**Computed minimum direct gap and ionisation energy for films with (001) faces that contain bromine**

Each row of the table belongs to one of 6 films with (001) faces that contain bromine and gives minimum direct gap and ionisation energy, calculated with PBE in VASP 6.6.1.

```
crystal	crystal structure	film	minimum direct gap (eV)	ionisation energy (eV)
MoSBr(001)	F-43m	5.0 Å	0.24	4.78
K3BrCl2(001)	Immm	6.9 Å	3.87	5.43
NaBr(001)	rock salt	12.1 Å	4.19	6.42
Cs2RbBr3(001)	–	10 Å, Cs at the surface	4.22	5.36
RbBr(001)	–	10 Å, Rb at the surface	4.26	5.81
CsAlBr4(001)	Pnma	5.1 Å	4.46	6.75
```

With 4.46 eV, CsAlBr4(001) has the largest minimum direct gap in the table, while MoSBr(001) has the smallest, 0.24 eV. On the whole, the crystals with a larger minimum direct gap are also those with a higher ionisation energy, with some exceptions. Against the trend, the ionisation energy of Cs2RbBr3(001) (5.36 eV) is lower than that of K3BrCl2(001) (5.43 eV), even though the minimum direct gap of Cs2RbBr3(001) is larger, 4.22 eV against 3.87 eV.